### Calculated lattice parameter c, volume per atom and band gap of crystals of space group P-3m1

Here we report calculated lattice parameter c, volume per atom and band gap for 6 crystals of space group P-3m1. All values come from RPBE calculations run in Quantum ESPRESSO 7.5.

```json
[
  {"crystal": "Sb2O3", "c (Å)": 5.82, "volume per atom (Å³)": 14.9, "band gap (eV)": 0.505},
  {"crystal": "Al3RhRu2", "c (Å)": 5.22, "volume per atom (Å³)": 13.7, "band gap (eV)": 0.000},
  {"crystal": "SiGe", "c (Å)": 6.58, "volume per atom (Å³)": 22.6, "band gap (eV)": 0.000},
  {"crystal": "Bi2O3", "c (Å)": 6.11, "volume per atom (Å³)": 16.2, "band gap (eV)": 1.240},
  {"crystal": "Al3Ni2Rh", "c (Å)": 5.14, "volume per atom (Å³)": 13.0, "band gap (eV)": 0.000},
  {"crystal": "La2O3", "c (Å)": 6.29, "volume per atom (Å³)": 17.1, "band gap (eV)": 3.928}
]
```

Ranked by lattice parameter c, the crystals fall in precisely the order they take when ranked by volume per atom. The lattice parameter c is largest for SiGe (6.58 Å) and smallest for Al3Ni2Rh (5.14 Å).